We calculated the shear modulus, formation energy and maximum zone-centre phonon frequency without LO shift for 11 crystals of space group Pmmm with PET-OMat-S in UPET. The results are given in the table.

| crystal | shear modulus (GPa) | formation energy (eV/atom) | max. phonon at Γ, no LO shift (cm⁻¹) |
|---|---|---|---|
| Sn2Pb2TeS3 | 21.09 | −0.400 | 188.1 |
| HfCrGa4 | 31.03 | −0.044 | 242.5 |
| NiCuAgSn | 34.34 | 0.011 | 191.3 |
| ZrTiTa2Si4 | 48.82 | −0.364 | 391.8 |
| Mn2PdPt | 50.28 | −0.296 | 238.2 |
| Fe11NiPt4 | 50.68 | −0.103 | 262.2 |
| Al8Ni6CuPt | 62.80 | −0.641 | 367.5 |
| NbCoRuMo | 69.96 | 0.005 | 255.6 |
| Mn3Co3Ni2N2 | 70.78 | −0.121 | 687.0 |
| Ta2AlIr | 85.39 | −0.453 | 317.9 |
| Sc3GaN4 | 126.34 | −1.451 | 634.2 |

The highest shear modulus in the table belonged to Sc3GaN4, at 126.34 GPa, while Sn2Pb2TeS3 had the lowest shear modulus, at 21.09 GPa. As a rule, though not without exceptions, the crystals with the higher shear modulus were also those with the higher maximum zone-centre phonon frequency without LO shift. One exception was NbCoRuMo. Its shear modulus of 69.96 GPa was higher than the 48.82 GPa of ZrTiTa2Si4, but its maximum zone-centre phonon frequency without LO shift of 255.6 cm⁻¹ was lower than the 391.8 cm⁻¹ of ZrTiTa2Si4. A useful comparison was that of NbCoRuMo with Mn3Co3Ni2N2. Their shear moduli of 69.96 GPa and 70.78 GPa were almost equal, while their maximum zone-centre phonon frequencies without LO shift of 255.6 cm⁻¹ and 687.0 cm⁻¹ were not.